What follows is a table of layer spacing and mean nearest-neighbour distance for 7 sheets that contain silver, computed with PET-MAD-S 1.6+D3(BJ) in UPET.

| crystal | form | layer spacing (Å) | mean nearest-neighbour distance (Å) |
|---|---|---|---|
| Ag2IBr | turned 180°, I over Br | 7.903 | 2.776 |
| AgBiAsCl | 2 layers | 7.309 | 2.688 |
| AgBiPCl | 3 layers | 7.139 | 2.673 |
| AgBiCl2O | 2 layers | 6.415 | 2.425 |
| AgBiP2Se6 | 4 layers | 6.686 | 2.333 |
| ScAgP2S6 | 2 layers | 6.448 | 2.157 |
| CuAgF4 | 2 layers | 2.929 | 1.858 |

- Mostly, the crystals with a larger mean nearest-neighbour distance also show a larger layer spacing.
- Not every crystal follows the trend. For AgBiCl2O the mean nearest-neighbour distance is 2.425 Å, larger than the 2.333 Å of AgBiP2Se6, and still its layer spacing (6.415 Å) is smaller than that of AgBiP2Se6 (6.686 Å).
- For CuAgF4 the layer spacing is 2.929 Å, the smallest in the set, whereas Ag2IBr reaches 7.903 Å, the largest.